**Calculated elastic constant C33, basal-plane phonon-limited resistivity at 300 K, shear modulus and transverse speed of sound of crystals of space group P4mm that contain germanium**

Calculations with PBEsol in the unnamed plane-wave code provided the elastic constant C33, basal-plane phonon-limited resistivity at 300 K, shear modulus and transverse speed of sound for the 12 crystals of space group P4mm that contain germanium in the following table.

\begin{tabular}{lrrrr}
\hline
crystal & C33 (GPa) & basal-plane phonon-limited resistivity at 300 K (μΩ cm) & shear modulus (GPa) & transverse speed of sound (km/s) \\
\hline
Ni2Pt2SiGe & 370.1 & 10 & 61 & 2.17 \\
Ni2Pd2SiGe & 338.0 & 11 & 68 & 2.71 \\
TiTaGe2 & 360.3 & 15 & 84 & 2.95 \\
TiMoGe2 & 353.1 & 11 & 91 & 3.40 \\
TiWGe2 & 345.7 & 14 & 94 & 3.02 \\
TiWSi2Ge2 & 347.4 & 16 & 133 & 3.99 \\
Ta2Si3Ge & 408.5 & 9 & 141 & 3.80 \\
TaWSi2Ge2 & 423.4 & 13 & 158 & 3.83 \\
VWSi3Ge & 438.8 & 14 & 163 & 4.48 \\
WMoSi2Ge2 & 445.0 & 22 & 169 & 4.23 \\
Mo2Si3Ge & 472.7 & 19 & 177 & 5.01 \\
W2Si3Ge & 503.2 & 16 & 185 & 4.18 \\
\hline
\end{tabular}

In general, a higher basal-plane phonon-limited resistivity at 300 K goes with a higher transverse speed of sound in this table, though not in every case. For TiTaGe2 and Ta2Si3Ge, the tendency is reversed. Although TiTaGe2 has the higher basal-plane phonon-limited resistivity at 300 K (15 μΩ cm against 9 μΩ cm), its transverse speed of sound of 2.95 km/s is lower than that of Ta2Si3Ge, 3.80 km/s. A further exception is found for TiWSi2Ge2 and VWSi3Ge: TiWSi2Ge2 has the higher basal-plane phonon-limited resistivity at 300 K (16 μΩ cm against 14 μΩ cm), yet its transverse speed of sound is lower, at 3.99 km/s compared with 4.48 km/s for VWSi3Ge. Of all entries, WMoSi2Ge2 has the highest basal-plane phonon-limited resistivity at 300 K (22 μΩ cm) and Ta2Si3Ge the lowest (9 μΩ cm). Taking only the 3 crystals that contain molybdenum, the mean basal-plane phonon-limited resistivity at 300 K comes to 17 μΩ cm. The remaining crystals give 13 μΩ cm.

Whether every crystal listed here can actually be made is not something these calculations reveal, and some are known only on paper.